Calculated outward shift of the neighbours and maximum shift of a host atom of platinum vacancies

All outward shift of the neighbours and maximum shift of a host atom values for the 20 platinum vacancies below were calculated in UPET at the PET-OMat-S level.

| crystal | crystal structure | defect | mean outward shift of neighbours (Å) | max. shift of a host atom (Å) |
|---|---|---|---|---|
| Zn2Pt | antifluorite | Pt vacancy, cell of 23 atoms | 0.006 | 0.01 |
| Al2Pt | antifluorite | Pt vacancy, cell of 23 atoms | -0.011 | 0.01 |
| PtP2 | Pa-3 | Pt vacancy, cell of 23 atoms | -0.031 | 0.04 |
| Cu3Pt | Cu3Au type | Pt vacancy, cell of 31 atoms | -0.046 | 0.05 |
| AuPt7 | Fm-3m | Pt vacancy (next to 12 Pt), cell of 31 atoms | -0.065 | 0.07 |
| AlCuPt2 | P4/mmm | Pt vacancy, cell of 31 atoms | -0.051 | 0.07 |
| PtRh | P4/mmm | Pt vacancy, cell of 31 atoms | -0.056 | 0.07 |
| Ni2Pt | Immm | Pt vacancy, cell of 26 atoms | -0.062 | 0.07 |
| AgPt | R-3m | Pt vacancy, cell of 31 atoms | -0.020 | 0.08 |
| Al3Pt2 | P-3m1 | Pt vacancy, cell of 29 atoms | -0.009 | 0.09 |
| Pt7Ir | Cmmm | Pt vacancy (site 2 of 3), cell of 31 atoms | -0.056 | 0.09 |
| Hg4Pt | Im-3m | Pt vacancy, cell of 24 atoms | -0.138 | 0.14 |
| Al3CuPt | P3m1 | Pt vacancy, +2% biaxial strain in the (0001) plane, cell of 44 atoms | -0.073 | 0.18 |
| NbPt2Si3 | Pmc2_1 | Pt vacancy (10-fold site), cell of 23 atoms | -0.066 | 0.19 |
| CoPt3O6 | Cmmm | Pt vacancy (4-fold site), cell of 29 atoms | 0.012 | 0.25 |
| Pt4Si3Ge | Pmn2_1 | Pt vacancy (site 3 of 3), cell of 31 atoms | -0.108 | 0.25 |
| Cu2Pt | I4/mmm | Pt vacancy, cell of 26 atoms | -0.070 | 0.26 |
| HfPtTe2Se2 | – | Pt vacancy, sheet, cell of 35 atoms | 0.115 | 0.55 |
| PtTe | R-3m | Pt vacancy, cell of 27 atoms | -0.181 | 0.62 |
| NaPt2Se3 | P6_3mc | Pt vacancy (4-fold site), cell of 23 atoms | 0.163 | 1.40 |

Of all the crystals in the table, the Pt vacancy in NaPt2Se3 shows the largest outward shift of the neighbours (0.163 Å) and the Pt vacancy in PtTe the smallest (-0.181 Å). No evident connection between the maximum shift of a host atom and the outward shift of the neighbours emerges from these data.